Listed are 18 crystals of two elements with their degree of spin polarisation near the Fermi level and net spin moment per atom, each calculated with PBE in VASP 6.6.1. The geometries come from an earlier relaxation with PBEsol.

```
crystal,structure,degree of spin polarisation (%),net moment per atom (μB)
CuRh2,I4/mcm,5.55,0.55
MnCo2,I4/mcm,5.90,0.86
Li7Mo,Fm-3m,9.64,0.41
ZrFe2,cubic Laves,18.13,0.98
MnCo7,P4/mmm,27.22,1.39
LaNi5,P6/mmm,29.28,0.22
Fe7Co,Cmmm,30.55,2.23
FeNi,P4/mmm,31.93,1.58
Co7Ir,P-6m2,35.16,1.43
NiPt2,CdI2 type,46.23,0.48
MnZn,CsCl type,52.75,1.39
Co2Cu,I4/mcm,71.20,1.11
FeB,Pnma,74.18,0.57
FeRh,CsCl type,75.68,2.10
NiPd,I4_1/amd,79.29,0.52
VO2,rutile,91.10,0.33
VO2,P4_2/mnm,91.55,0.33
VO2,I4_1/amd,97.62,0.33
```

The net spin moment per atom of Fe7Co, 2.23 μB, is the largest in the table, and that of LaNi5, 0.22 μB, is the smallest. In this table, the net spin moment per atom and the degree of spin polarisation near the Fermi level show no clear connection.